# Crystals of space group P-62m that contain germanium: volumes per atom

This table holds calculated volumes per atom for 9 crystals of space group P-62m that contain germanium. The calculations used r2SCAN and were run in the unnamed plane-wave code. The atomic mass column is taken from the formula. It was not calculated.

| crystal | volume per atom (Å³) | mean atomic mass (u) |
|---|---|---|
| Ti3Ta3SiGe2 | 16.0 | 95.5 |
| Ti6Si2Ge | 15.9 | 46.2 |
| Ta6Si2Ge | 16.5 | 134.9 |
| TiNbGe | 16.4 | 71.1 |
| TiPdGe | 15.5 | 75.6 |
| K4GeCS6 | 28.3 | 36.1 |
| ScNiGe | 15.3 | 58.8 |
| Zr6GeBi2 | 22.7 | 115.3 |
| ScAgGe | 18.4 | 75.2 |

For K4GeCS6 the volume per atom is 28.3 Å³, the largest value here. For ScNiGe it is 15.3 Å³, the smallest value. No clear link between the mean atomic mass and the volume per atom is seen here. Averaged over the 4 crystals that contain titanium, the volume per atom is 15.9 Å³. Over the remaining crystals it is 20.2 Å³.